## Comparing distance to the site's neighbours, change in volume per atom and substitution energy across niobium-doped crystals

In this section we compare 7 niobium-doped crystals. With PBEsol in the unnamed code, we calculate their distance to the site's neighbours, change in volume per atom and substitution energy, which the table lists.

| crystal | crystal structure | defect | mean distance to neighbours (Å) | change in volume (%) | substitution energy (eV) |
|---|---|---|---|---|---|
| BaSrZr2O6 | I-42m | Nb-doped, cell of 40 atoms | 2.0268 | -0.7 | 2.6 |
| ZrN | rock salt | Nb-doped, cell of 32 atoms | 2.2727 | -0.7 | 1.5 |
| TaW | P2/m | Nb-doped, cell of 32 atoms | 2.7653 | 0.0 | 0.0 |
| Ta3Pb | Pm-3n | Nb-doped, cell of 32 atoms | 3.0879 | 0.0 | -0.2 |
| TiTaC | Imma | Nb-doped, cell of 24 atoms | 2.1763 | 0.3 | 0.4 |
| TiB | Pnma | Nb-doped, cell of 32 atoms | 2.3868 | 0.5 | 0.0 |
| ZnGeAs2 | I-42d | Nb-doped, cell of 40 atoms | 2.4825 | 0.6 | 1.2 |

- Nb-doped BaSrZr2O6 has the highest substitution energy in the table (2.6 eV), and Nb-doped Ta3Pb has the lowest substitution energy (-0.2 eV).
- Most crystals follow one pattern here: the higher the substitution energy, the smaller the distance to the site's neighbours.
- Compared with Nb-doped TiTaC, Nb-doped ZrN goes against the trend. It has a higher substitution energy, 1.5 eV instead of 0.4 eV, and still its distance to the site's neighbours of 2.2727 Å is larger than the 2.1763 Å of Nb-doped TiTaC.
- If we split the table, the 3 crystals that contain tantalum reach a mean substitution energy of 0.1 eV, and the rest reach 1.3 eV.

I treat the defects as neutral and give their energies for atoms exchanged with the pure elements.